# Computed shear modulus, mean nearest-neighbour distance, transverse speed of sound and longitudinal speed of sound of crystals of space group Cm

Below are 18 crystals of space group Cm with their shear modulus, mean nearest-neighbour distance, transverse speed of sound and longitudinal speed of sound. Each value was calculated in UPET 0.3.1 with PET-OMat-S.

| crystal | shear modulus (GPa) | mean nearest-neighbour distance (Å) | transverse speed of sound (km/s) | longitudinal speed of sound (km/s) |
|---|---|---|---|---|
| TiReSnTe6 | 12.1 | 2.773 | 1.37 | 2.37 |
| Li4SiGeSe6 | 13.8 | 2.388 | 1.99 | 3.68 |
| Ge2Sn2TeSe3 | 14.5 | 2.728 | 1.62 | 2.97 |
| AlIn4SbAs5P | 15.1 | 2.597 | 1.76 | 3.66 |
| Ag4TeSe3S2 | 16.8 | 2.661 | 1.58 | 3.39 |
| Li2AlGa2Sn | 17.8 | 2.676 | 2.06 | 3.99 |
| Zn5HgTe5S | 20.1 | 2.605 | 1.88 | 3.49 |
| TaNbBi2 | 31.6 | 2.882 | 1.60 | 3.51 |
| Si7Sn5 | 33.4 | 2.486 | 2.83 | 4.91 |
| Ga5InAs5P | 35.8 | 2.471 | 2.69 | 4.62 |
| Si4SnC | 40.3 | 2.134 | 3.44 | 6.11 |
| Al5Ga3As5N3 | 40.4 | 2.166 | 3.12 | 5.58 |
| Si11Sn | 54.6 | 2.375 | 4.45 | 7.45 |
| Fe3CoNi3 | 64.2 | 2.477 | 2.74 | 5.31 |
| TaNbAl2O8 | 77.8 | 1.880 | 3.87 | 7.35 |
| Ta2W2Mo | 82.1 | 2.768 | 2.24 | 4.64 |
| Sc3AlIn2N6 | 112.5 | 2.188 | 4.44 | 7.61 |
| Sc2AlGaN4 | 120.6 | 2.119 | 5.01 | 8.63 |

Crystals with a larger mean nearest-neighbour distance mostly have a lower transverse speed of sound. There are exceptions. The trend does not hold for Ta2W2Mo and AlIn4SbAs5P. Mean nearest-neighbour distance: 2.768 Å for Ta2W2Mo, 2.597 Å for AlIn4SbAs5P. Transverse speed of sound: 2.24 km/s for Ta2W2Mo, 1.76 km/s for AlIn4SbAs5P. So Ta2W2Mo has the larger mean nearest-neighbour distance, but its transverse speed of sound is higher. A similar mean nearest-neighbour distance does not mean a similar transverse speed of sound. Li4SiGeSe6 and Si11Sn have 2.388 Å and 2.375 Å, but 1.99 km/s and 4.45 km/s.